**Point defects in crystals that contain sulfur compared by change in volume per atom, distance to the site's neighbours and maximum atomic spin moment**

What follows is a table of 11 point defects in crystals that contain sulfur, each given with its change in volume per atom, distance to the site's neighbours and maximum atomic spin moment. None of these figures was measured: they come from calculations with r2SCAN+rVV10, carried out in the unnamed plane-wave code.

```
crystal    crystal structure                      defect  change in volume (%)  mean distance to neighbours (Å)  max. spin moment of an atom (μB)
SnS2                   Fd-3m                      25% Fe                 -5.47                            2.336                              2.05
ZrPtTeS3                P3m1   V-doped, cell of 24 atoms                 -0.10                            2.566                              1.34
FePS                  P2_1/c                      25% Si                  1.79                            2.293                              1.11
CuInS2                 I-42d  Ru-doped, cell of 40 atoms                  0.76                            2.378                              1.87
BiAs2S4                   P1  Ge-doped, cell of 28 atoms                  0.45                            2.649                              0.18
PtS2               CdI2 type  Bi-doped, cell of 27 atoms                  5.53                            2.674                              0.10
Ga2S3                   P6_1  Pb-doped, cell of 30 atoms                  4.12                            2.685                              0.24
ZrP2S6                P4_2/m  Pb-doped, cell of 36 atoms                  5.38                            2.580                              0.36
VPt3S8                 P-3m1  Nb-doped, cell of 36 atoms                  2.23                            2.486                              1.33
Cu2ZnSnS4                I-4  Co-doped, cell of 40 atoms                 -1.95                            2.242                              2.04
ZnS                      R3m  Co-doped, cell of 30 atoms                 -0.34                            2.292                              2.41
```

Crystals with a larger maximum atomic spin moment tend, on the whole, to have a smaller distance to the site's neighbours. One departure from the rule concerns V-doped ZrPtTeS3 and FePS with 25% Si. Although V-doped ZrPtTeS3 has the larger maximum atomic spin moment (1.34 μB, compared with 1.11 μB), its distance to the site's neighbours of 2.566 Å is larger than the 2.293 Å of FePS with 25% Si.